Table of formation energy, lattice thermal conductivity at 300 K and minimum optical phonon frequency for crystals of two elements

For 7 crystals of two elements, the table gives the formation energy, lattice thermal conductivity at 300 K and minimum optical phonon frequency as calculated with r2SCAN in the unnamed code.

| crystal | formation energy (eV/atom) | lattice thermal conductivity at 300 K (W/(m K)) | min. optical phonon at Γ (cm⁻¹) |
|---|---|---|---|
| CaF2 (rutile) | -4.1625 | 8 | 40 |
| CaF2 (Pnnm) | -4.1624 | 8 | 41 |
| AuP2 (P2_1/c) | -0.0615 | 3 | 42 |
| Ta2O5 (Pbam) | -2.9745 | 3 | 46 |
| AgP2 (P2_1/c) | -0.0513 | 1 | 53 |
| SiO2 (I-42d) | -3.0157 | 14 | 142 |
| CaF2 (fluorite) | -4.2454 | 11 | 262 |

- Crystals with a higher formation energy tend to have a lower lattice thermal conductivity at 300 K, though not without exception.
- SiO2 and CaF2 (rutile) depart from this pattern. The formation energy is higher for SiO2 (-3.0157 eV/atom) than for CaF2 (rutile) (-4.1625 eV/atom), yet the lattice thermal conductivity at 300 K of SiO2, at 14 W/(m K), is higher than the 8 W/(m K) found for CaF2 (rutile).
- Of the crystals in the table, SiO2 has the highest lattice thermal conductivity at 300 K, 14 W/(m K), and AgP2 the lowest lattice thermal conductivity at 300 K, 1 W/(m K).
- Although the formation energy of Ta2O5 (-2.9745 eV/atom) is close to that of SiO2 (-3.0157 eV/atom), their lattice thermal conductivities at 300 K differ clearly, at 3 W/(m K) and 14 W/(m K).